The numbers below are calculated, not measured: lattice parameter a, band gap and density for 7 crystals of space group P4/mmm, obtained with PBE+D2 in Quantum ESPRESSO. The mean atomic mass is listed for reference. It is fixed by the composition, not computed.

```json
[
  {"crystal": "ScAlN2", "mean atomic mass (u)": 25, "a (Å)": 3.052, "band gap (eV)": 0.7, "density (g/cm³)": 4.106},
  {"crystal": "Mg2TeSe", "mean atomic mass (u)": 64, "a (Å)": 4.057, "band gap (eV)": 0.7, "density (g/cm³)": 4.511},
  {"crystal": "YAlN2", "mean atomic mass (u)": 36, "a (Å)": 3.264, "band gap (eV)": 0.3, "density (g/cm³)": 4.897},
  {"crystal": "LiAsSe2", "mean atomic mass (u)": 60, "a (Å)": 3.830, "band gap (eV)": 0.0, "density (g/cm³)": 5.135},
  {"crystal": "ScTiCu2", "mean atomic mass (u)": 55, "a (Å)": 3.167, "band gap (eV)": 0.0, "density (g/cm³)": 5.742},
  {"crystal": "V2CN", "mean atomic mass (u)": 32, "a (Å)": 2.914, "band gap (eV)": 0.0, "density (g/cm³)": 6.063},
  {"crystal": "YInN2", "mean atomic mass (u)": 58, "a (Å)": 3.395, "band gap (eV)": 0.0, "density (g/cm³)": 6.958}
]
```

The largest lattice parameter a in the table belongs to Mg2TeSe (4.057 Å). The smallest belongs to V2CN (2.914 Å). As a rough rule, crystals with a larger lattice parameter a here also tend to have a higher mean atomic mass, though not in every case. ScAlN2 and V2CN go against the trend. The lattice parameter a is larger for ScAlN2 (3.052 Å versus 2.914 Å), but the mean atomic mass of ScAlN2 (25 u) is lower than that of V2CN (32 u). Among the 4 crystals that contain nitrogen, the mean lattice parameter a is 3.156 Å. The remaining crystals give 3.685 Å.